Listed here are 9 crystals that contain germanium with their density, band gap and effective electron mass. These are calculated values, obtained with WC in SIESTA, not measurements.

```
crystal      structure  density (g/cm³)  band gap (eV)  electron mass (mₑ)
Ge3Sn3N8            Pm             5.65          0.509                0.16
Sc2Ge2Te3S2         Cm             4.96          0.518                0.51
KNaGeAs2          Ima2             3.34          0.647                0.92
SiGeSn2O8          P-1             6.13          1.012                0.21
NaLaGe2O6        I-42m             6.12          1.033                0.35
SiGe2SnO8          P-1             5.88          1.227                0.22
GeS2            P3_121             3.33          1.417                0.51
SiGeO4        I4_1/amd             4.82          1.614                0.27
La2SiGeO7           Cm             4.91          4.204                0.55
```

Among these crystals the effective electron mass is largest for KNaGeAs2 and smallest for Ge3Sn3N8, with values of 0.92 mₑ and 0.16 mₑ. As a rule, crystals with a larger effective electron mass have a lower density, though the tendency is not strict. One exception is Sc2Ge2Te3S2. Its effective electron mass is larger than that of SiGeO4 (0.51 mₑ against 0.27 mₑ), yet its density is higher (4.96 g/cm³ against 4.82 g/cm³). Of the crystals listed, 3 contain tin. Their mean effective electron mass is 0.20 mₑ, while that of the others is 0.52 mₑ.